### Formation energy and mean nearest-neighbour distance calculated for crystals of space group Fm-3m that contain magnesium

For 7 crystals of space group Fm-3m that contain magnesium we calculated the formation energy and mean nearest-neighbour distance with PET-MAD-S 1.6, using UPET. The results are collected in the table below.

```
crystal   formation energy (eV/atom)  mean nearest-neighbour distance (Å)
Li6MgBr8                      −1.840                               2.7081
LaMg3                         −0.126                               3.2357
K2CaMgF6                      −3.662                               2.1970
Li6MgF8                       −3.286                               1.9884
Li6MgCl8                      −2.100                               2.5322
CaMg3                         −0.052                               3.2381
Li6MgI8                       −1.485                               2.9651
```

At 3.2381 Å, the mean nearest-neighbour distance of CaMg3 is the largest in the set. The smallest value, 1.9884 Å, belongs to Li6MgF8. A larger mean nearest-neighbour distance is, on the whole, accompanied by a higher formation energy. This tendency is not without exceptions. K2CaMgF6 has a larger mean nearest-neighbour distance than Li6MgF8 (2.1970 Å against 1.9884 Å), yet its formation energy is lower (−3.662 eV/atom against −3.286 eV/atom).